## A table of point defects in crystals that contain indium and their maximum atomic spin moment and maximum gap near the Fermi level

The table lists 12 point defects in crystals that contain indium. For each one it gives the maximum atomic spin moment and maximum gap near the Fermi level. All values were calculated with r2SCAN in VASP. Before these calculations, the structures had been relaxed with PBE.

| crystal | crystal structure | defect | max. spin moment of an atom (μB) | max. gap near the Fermi level (eV) |
|---|---|---|---|---|
| GaIn3N4 | P3m1 | Ga vacancy, cell of 31 atoms | 0.58 | 0.4 |
| In2CdO4 | spinel | Cd vacancy, cell of 27 atoms | 0.43 | 0.8 |
| InCuO2 | R-3m | In vacancy, cell of 27 atoms | 0.33 | 0.9 |
| LiInO2 | I4_1/amd | Hg-doped, cell of 32 atoms | 0.16 | 1.0 |
| YAlInN3 | P3m1 | Al vacancy, cell of 23 atoms | 0.43 | 1.1 |
| In2O3 | Ia-3 | In vacancy (site 2 of 2), cell of 39 atoms | 0.31 | 1.3 |
| ScAlInN3 | P3m1 | N vacancy (next to 3 In and 3 Sc), cell of 23 atoms | 0.16 | 1.4 |
| LiInSe2 | Pna2_1 | In vacancy, cell of 31 atoms | 0.27 | 1.4 |
| Al4GaInN6 | P3m1 | Hg-doped, cell of 36 atoms | 0.20 | 1.7 |
| AlGaIn2O6 | R3 | Ga vacancy, cell of 39 atoms | 0.47 | 2.2 |
| ScInO3 | R32 | Sc vacancy, cell of 39 atoms | 0.51 | 2.9 |
| Al3InO6 | R3 | Al vacancy (site 2 of 3), cell of 39 atoms | 0.38 | 3.5 |

There is no obvious pattern between the maximum atomic spin moment and the maximum gap near the Fermi level in these data.